### Calculated elastic constant C44 and transverse speed of sound of crystals of space group I4/mmm

The table below lists the calculated elastic constant C44 and transverse speed of sound of 10 crystals of space group I4/mmm, obtained with SevenNet-l3i5 in SevenNet.

| crystal | C44 (GPa) | transverse speed of sound (km/s) |
|---|---|---|
| Sn | 1.4 | 0.6 |
| Ag8Sn | 16.6 | 1.2 |
| Cs2CdF4 | 10.1 | 1.7 |
| Cr2Ga | 61.0 | 2.3 |
| InNi3 | 79.4 | 2.3 |
| AlIr7 | 142.8 | 2.4 |
| Na2CuO2 | 16.0 | 2.6 |
| Co2Cu | 113.9 | 2.8 |
| Co2NiCu | 122.6 | 3.1 |
| Zr2HfN3 | 99.6 | 3.6 |

Among these crystals, Zr2HfN3 has the highest transverse speed of sound at 3.6 km/s, while Sn has the lowest at 0.6 km/s. Looking down the table, the crystals with a higher transverse speed of sound mostly show a higher elastic constant C44 as well. Not every crystal follows this pattern. Compare Zr2HfN3 and AlIr7, whose transverse speed of sound values are 3.6 km/s and 2.4 km/s, respectively. Although the transverse speed of sound of Zr2HfN3 is higher, its elastic constant C44 (99.6 GPa) is lower than that of AlIr7 (142.8 GPa).